## Computed Poisson's ratio, formation energy and shear modulus for crystals that contain niobium

We calculated the Poisson's ratio, formation energy and shear modulus of 8 crystals that contain niobium with r2SCAN, using the unnamed plane-wave code, and collected the results in this table.

| crystal | Poisson's ratio | formation energy (eV/atom) | shear modulus (GPa) |
|---|---|---|---|
| HfNbCN (P4/mmm) | 0.23 | -1.27 | 188.0 |
| NbMoN2 (Imm2) | 0.25 | -0.90 | 211.9 |
| Zr2TiNbN4 (P4/mmm) | 0.26 | -1.69 | 163.5 |
| Nb5VNi2 (P-4m2) | 0.31 | -0.06 | 84.2 |
| SrNb2PbO6 (Fm-3m) | 0.35 | -2.63 | 61.9 |
| NbSi2 (P6/mmm) | 0.36 | -0.03 | 52.1 |
| TiNbCu2 (Pmmm) | 0.37 | 0.02 | 45.4 |
| Ta2Nb3 (R-3m) | 0.37 | 0.00 | 51.3 |

- The highest formation energy in the table belongs to TiNbCu2, at 0.02 eV/atom, and the lowest formation energy belongs to SrNb2PbO6, at -2.63 eV/atom.
- The Poisson's ratio and the formation energy mostly move together, so a higher Poisson's ratio usually means a higher formation energy.
- Compare SrNb2PbO6 with NbMoN2. Although the Poisson's ratio of SrNb2PbO6 is higher (0.35 against 0.25), its formation energy is lower, at -2.63 eV/atom against -0.90 eV/atom.